Table 1 gives calculated values of density of states near the Fermi level and maximum atomic spin moment for 8 crystals that contain cobalt. The calculations used HISS and were run in the unnamed code. The geometries used here come from an earlier relaxation with PBEsol. The mean atomic mass is not a calculated result. It follows directly from the chemical formula.

```
crystal  structure  mean atomic mass (u)  DOS within 0.2 eV of the Fermi level (states/eV per atom)  max. spin moment of an atom (μB)
Sc2AlCo     P4/mmm                  44.0                                                      0.329                             1.723
Sc2GaCo     P4/mmm                  54.6                                                      0.298                             1.736
CoNi8       I4/mmm                  58.7                                                      0.195                             2.228
MnCoGe    P6_3/mmc                  62.2                                                      0.214                             3.893
Co3As        Pm-3n                  62.9                                                      0.178                             2.086
CoCu8       I4/mmm                  63.0                                                      0.231                             1.942
Sc2InCo     P4/mmm                  65.9                                                      0.307                             1.731
Co3Mo     P6_3/mmc                  68.2                                                      0.365                             1.923
```

The data show a tendency for the maximum atomic spin moment and the density of states near the Fermi level to move in opposite directions. A crystal with a larger maximum atomic spin moment mostly has a lower density of states near the Fermi level. The trend does not hold for MnCoGe relative to Co3As. The maximum atomic spin moment is larger for MnCoGe (3.893 μB) than for Co3As (2.086 μB). The density of states near the Fermi level of MnCoGe (0.214 states/eV per atom) is nonetheless higher than that of Co3As (0.178 states/eV per atom).

Moving one element down its group gives the series Sc2AlCo 0.329 states/eV per atom, Sc2GaCo 0.298 states/eV per atom, Sc2InCo 0.307 states/eV per atom. The density of states near the Fermi level rises at some steps and falls at others. The mean density of states near the Fermi level is 0.311 states/eV per atom over the 3 crystals that contain scandium. Over all other crystals it is 0.237 states/eV per atom. CoCu8 and Co3Mo have nearly the same maximum atomic spin moment, 1.942 μB and 1.923 μB. Their densities of states near the Fermi level differ clearly, at 0.231 states/eV per atom and 0.365 states/eV per atom.